# Results for crystals of three elements: density of states near the Fermi level, formation energy, c-axis Drude plasma energy and c-axis product of resistivity and mean free path

Using the unnamed code, r2SCAN calculations were carried out for 7 crystals of three elements. The table holds their calculated density of states near the Fermi level, formation energy, c-axis Drude plasma energy and c-axis product of resistivity and mean free path.

| crystal | DOS within 0.2 eV of the Fermi level (states/eV per atom) | formation energy (eV/atom) | c-axis Drude plasma energy (eV) | c-axis product of resistivity and mean free path (×10⁻¹⁶ Ω m²) |
|---|---|---|---|---|
| Ti2TaMo3 (P4/mmm) | 1.498 | -0.06 | 6.99 | 5.57 |
| NiCuRu (P3m1) | 1.072 | 0.20 | 5.37 | 8.92 |
| Al3Ni2Pt (P4/mmm) | 0.368 | -0.77 | 6.21 | 10.06 |
| Ti3Ru2W (P4/mmm) | 0.565 | -0.54 | 4.69 | 14.38 |
| Al3PtRu2 (P4/mmm) | 0.406 | -0.90 | 4.42 | 22.82 |
| Nb3AlRu2 (P4/mmm) | 0.674 | -0.26 | 2.46 | 34.26 |
| Sc3Sb2S (P-3m1) | 0.331 | -1.42 | 2.18 | 53.92 |

A higher density of states near the Fermi level tended to go with a higher formation energy. Ti2TaMo3 (density of states near the Fermi level 1.498 states/eV per atom, formation energy -0.06 eV/atom) and NiCuRu (density of states near the Fermi level 1.072 states/eV per atom, formation energy 0.20 eV/atom) did not fit: the crystal with the higher density of states near the Fermi level had the lower formation energy. NiCuRu had the highest formation energy, at 0.20 eV/atom, and Sc3Sb2S the lowest, at -1.42 eV/atom.